The elastic constant C44, elastic constant C11 and Debye temperature of 14 crystals of three elements were computed with SevenNet-0. SevenNet 0.13.0 was used for all runs, and the table shows the results.

```json
[
  {"crystal": "Mg6InSn", "structure": "P4/mmm", "C44 (GPa)": 5.32, "C11 (GPa)": 51.8, "elastic Debye temperature (K)": 169},
  {"crystal": "Al4CuIr", "structure": "I422", "C44 (GPa)": 8.43, "C11 (GPa)": 133.3, "elastic Debye temperature (K)": 176},
  {"crystal": "Cd3Se2S", "structure": "I-4m2", "C44 (GPa)": 19.35, "C11 (GPa)": 69.5, "elastic Debye temperature (K)": 181},
  {"crystal": "Cu2AgRu", "structure": "P3m1", "C44 (GPa)": 12.84, "C11 (GPa)": 177.7, "elastic Debye temperature (K)": 216},
  {"crystal": "SrPbF4", "structure": "R-3m", "C44 (GPa)": 29.54, "C11 (GPa)": 98.5, "elastic Debye temperature (K)": 277},
  {"crystal": "NiPt2W", "structure": "P4/mmm", "C44 (GPa)": 118.67, "C11 (GPa)": 313.6, "elastic Debye temperature (K)": 285},
  {"crystal": "TaCo2Rh", "structure": "P4/mmm", "C44 (GPa)": 60.03, "C11 (GPa)": 304.4, "elastic Debye temperature (K)": 294},
  {"crystal": "NbRh6Mo", "structure": "P-6m2", "C44 (GPa)": 49.91, "C11 (GPa)": 315.8, "elastic Debye temperature (K)": 306},
  {"crystal": "NaYF4", "structure": "R-3m", "C44 (GPa)": 24.43, "C11 (GPa)": 120.5, "elastic Debye temperature (K)": 382},
  {"crystal": "MoSiC2", "structure": "P-4m2", "C44 (GPa)": 25.96, "C11 (GPa)": 305.8, "elastic Debye temperature (K)": 392},
  {"crystal": "HfTaC2", "structure": "P-3m1", "C44 (GPa)": 103.23, "C11 (GPa)": 401.9, "elastic Debye temperature (K)": 454},
  {"crystal": "CaSnO3", "structure": "cubic perovskite", "C44 (GPa)": 74.36, "C11 (GPa)": 291.3, "elastic Debye temperature (K)": 570},
  {"crystal": "HfTi4N4", "structure": "I4/m", "C44 (GPa)": 95.25, "C11 (GPa)": 418.8, "elastic Debye temperature (K)": 599},
  {"crystal": "BeGeN2", "structure": "I-42d", "C44 (GPa)": 167.36, "C11 (GPa)": 277.3, "elastic Debye temperature (K)": 766}
]
```

The elastic constant C11 ranges from 51.8 GPa for Mg6InSn to 418.8 GPa for HfTi4N4. As a tendency, the elastic constant C44 is higher in crystals whose elastic constant C11 is higher. Compare NbRh6Mo with BeGeN2. The elastic constant C11 is 315.8 GPa for NbRh6Mo and 277.3 GPa for BeGeN2. The elastic constant C44 is 49.91 GPa for NbRh6Mo and 167.36 GPa for BeGeN2, so it is lower for the crystal with the higher elastic constant C11. NiPt2W and NbRh6Mo are close in elastic constant C11, at 313.6 GPa and 315.8 GPa. In elastic constant C44 they are far apart, at 118.67 GPa and 49.91 GPa.